**Mean nearest-neighbour distance, elastic constant C12, maximum zone-centre phonon frequency without LO shift and Debye temperature of crystals that contain niobium**

Here we look at 9 crystals that contain niobium. Their mean nearest-neighbour distance, elastic constant C12, maximum zone-centre phonon frequency without LO shift and Debye temperature, given in the table, come from calculations with PET-MAD-S 1.6 carried out in UPET 0.3.1.

```
crystal     structure  mean nearest-neighbour distance (Å)  C12 (GPa)  max. phonon at Γ, no LO shift (cm⁻¹)  elastic Debye temperature (K)
NbMoC2         P4/mmm                                 2.21     272.97                                 472.6                          579.0
Ta2NbN3         P-62c                                 2.07     207.82                                 686.7                          550.5
ZrNbC2         P4/mmm                                 2.29     181.39                                 600.5                          698.8
NbIr3      Cu3Au type                                 2.76     167.21                                 174.6                          436.1
Ta2Nb3VN6        P3m1                                 2.19     158.79                                 803.8                          693.2
HfNbN2          P-6m2                                 2.23     138.78                                 667.2                          592.0
Nb4CN2          I-4m2                                 2.18     118.48                                 584.2                          510.5
Ta7Nb           Im-3m                                 2.87     118.47                                 171.6                          182.9
TaNb3C4         Pm-3m                                 2.24      62.45                                 481.0                          537.3
```

The Debye temperature and the maximum zone-centre phonon frequency without LO shift tend to rise together: where the Debye temperature is higher, the maximum zone-centre phonon frequency without LO shift is usually higher too. One exception is NbMoC2 compared with Nb4CN2. Its Debye temperature of 579.0 K exceeds the 510.5 K of Nb4CN2, while its maximum zone-centre phonon frequency without LO shift of 472.6 cm⁻¹ is lower than the 584.2 cm⁻¹ of Nb4CN2. A second exception appears when ZrNbC2 is compared with Ta2NbN3. ZrNbC2 has the higher Debye temperature (698.8 K against 550.5 K), yet its maximum zone-centre phonon frequency without LO shift of 600.5 cm⁻¹ is lower than the 686.7 cm⁻¹ found for Ta2NbN3. The Debye temperature ranges from 182.9 K for Ta7Nb up to 698.8 K for ZrNbC2.